## Substitution energy, maximum gap near the Fermi level, distance to the site's neighbours and change in volume per atom for a set of point defects in crystals that contain nitrogen

Below are 8 point defects in crystals that contain nitrogen with their substitution energy, maximum gap near the Fermi level, distance to the site's neighbours and change in volume per atom. The values come from LDA calculations run in CP2K 2026.2.

```
crystal,crystal structure,defect,substitution energy (eV),max. gap near the Fermi level (eV),mean distance to neighbours (Å),change in volume (%)
Ca3BN3,P4/mmm,"Si-doped, cell of 28 atoms",5.143,1.096,1.792,5.6
Ge3N4,Fd-3m,"S-doped, cell of 28 atoms",2.994,0.738,2.286,5.0
Si3Ge3N8,P-6,"Sb-doped, cell of 28 atoms",6.991,1.468,2.038,4.2
ZnSiN2,R3m,"S-doped, cell of 28 atoms",2.465,0.908,2.081,4.1
P3N5,Imm2,"Ge-doped, cell of 32 atoms",3.202,2.439,1.771,1.4
GaAl3N4,Pm,"Zn-doped, cell of 32 atoms",4.605,3.422,1.982,0.9
Al5InN6,Cm,"Ga-doped, cell of 24 atoms",1.837,2.598,1.967,0.8
GaN,Cmc2_1,"Mg-doped, +1.2% biaxial strain in the (11-20) plane, cell of 32 atoms",1.324,1.958,2.044,0.2
```

The substitution energy ranges from 1.324 eV for Mg-doped GaN to 6.991 eV for Sb-doped Si3Ge3N8. In most pairs of crystals, the one with the larger change in volume per atom also has the higher substitution energy. Compare S-doped Ge3N4 with Zn-doped GaAl3N4. With 5.0 % against 0.9 %, S-doped Ge3N4 has the larger change in volume per atom. Its substitution energy, however, is lower, at 2.994 eV against 4.605 eV.

The defects carry no charge. Atoms removed or added are exchanged with the pure elements.